Table of elastic constant C13 and elastic constant C11 for crystals that contain germanium

This update covers 15 crystals that contain germanium, with the elastic constant C13 and elastic constant C11 of each calculated with PET-MAD-S 1.6 in UPET.

```
crystal	structure	C13 (GPa)	C11 (GPa)
GeTe	R3m	19.3	83.3
Ge2Sn3PbC2	R3m	22.5	100.0
ZrSi4GeN8	R3m	112.4	520.2
GeSn4Te5	R-3m	30.4	67.9
GePbP2	I-42d	37.6	111.0
IrRuGe	P6_3/mmc	127.8	202.8
Si9Ge5	R3m	39.2	156.1
MgGa2GeN4	I-4	134.1	253.6
InPd4Ge	P-6m2	94.0	180.0
Ge7Sn	P3m1	26.5	100.6
MgCdGe2O6	R3	84.7	354.5
Ag2HgGeS4	I-4	48.7	66.3
GaPt6SiGe	P-6	156.0	234.9
Ge5Sn4C	R3m	32.9	76.8
InAg4Ge	P-6m2	49.2	94.6
```

Of the crystals in the table, GaPt6SiGe has the highest elastic constant C13, at 156.0 GPa, and GeTe the lowest, at 19.3 GPa. On the whole, the elastic constant C13 follows the elastic constant C11 upward, although some crystals may not fit the trend.

Ge2Sn3PbC2 and Ag2HgGeS4 go against this. The elastic constant C11 of Ge2Sn3PbC2 is higher (100.0 GPa versus 66.3 GPa), but its elastic constant C13, 22.5 GPa, is lower than the 48.7 GPa of Ag2HgGeS4. A further exception is ZrSi4GeN8 compared with GaPt6SiGe. Although the elastic constant C11 of ZrSi4GeN8 is higher (520.2 GPa versus 234.9 GPa), its elastic constant C13 is lower (112.4 GPa versus 156.0 GPa). Splitting the table, we find a mean elastic constant C13 of 28.1 GPa for the 4 crystals that contain tin and 82.1 GPa for the others.